How crystals that contain gallium compare in formation energy and density

Here are 17 crystals that contain gallium, each with its formation energy and density. The numbers come from calculations with PBEsol, run in GPAW 26.7.0.

| crystal | structure | formation energy (eV/atom) | density (g/cm³) |
|---|---|---|---|
| LaGa5Co | P4/mmm | -0.4675 | 7.160 |
| VGa3 | Pm-3n | 0.0438 | 6.893 |
| GaAgAsBr | Cc | -0.2188 | 5.329 |
| Li2AlGa2Sn | Cm | -0.1982 | 4.303 |
| K2Ga3Cd3 | R3m | 0.1227 | 5.560 |
| MnGa4 | Im-3m | -0.2078 | 6.537 |
| Ga2InAs3 | C222_1 | -0.2657 | 5.390 |
| ZrTa2Ga9 | C2/m | -0.3494 | 9.373 |
| AlGaIn2SbAs3 | Amm2 | -0.2115 | 5.210 |
| GaInAsN | R3m | -0.0835 | 5.978 |
| Ga3Bi2As | P3m1 | -0.0328 | 6.774 |
| AlGaIn2SbAs3 | Pmm2 | -0.2207 | 5.220 |
| LiGaGe | P6_3mc | -0.2843 | 4.804 |
| GaCuTeSe | I2_12_12_1 | -0.3370 | 5.828 |
| GaB3Sb4 | Amm2 | 0.3795 | 6.039 |
| Ga2InSb3 | P3m1 | -0.0958 | 5.625 |
| GaPt | P2_13 | -0.6854 | 14.849 |

There is no clear link between the formation energy and the density in these crystals.